# Results for crystals of space group Pmn2_1 that contain bismuth: lattice parameter b, density and shear modulus

What follows is a table of 6 crystals of space group Pmn2_1 that contain bismuth together with their lattice parameter b, density and shear modulus, each value calculated with MACE-MPA-0 in MACE.

| crystal | b (Å) | density (g/cm³) | shear modulus (GPa) |
|---|---|---|---|
| Ga6BiSbAs4 | 8.334 | 5.543 | 25 |
| MgBi2O6 | 5.795 | 7.079 | 51 |
| ZnBi2O6 | 5.839 | 7.569 | 42 |
| CdBi2O6 | 5.867 | 7.733 | 46 |
| MnGaFeBi | 6.174 | 9.308 | 24 |
| GaNi2Bi | 6.168 | 10.120 | 27 |

In general, a higher shear modulus goes along with a smaller lattice parameter b in these crystals, with some exceptions. A counterexample appears with Ga6BiSbAs4 and MnGaFeBi: with 25 GPa against 24 GPa, Ga6BiSbAs4 has the higher shear modulus, and still its lattice parameter b is larger, at 8.334 Å compared with 6.174 Å. For the 3 entries that contain oxygen, the shear modulus averages 46 GPa, compared with 25 GPa for all other entries. Of the crystals in the table, MgBi2O6 has the highest shear modulus, at 51 GPa, and MnGaFeBi the lowest shear modulus, at 24 GPa.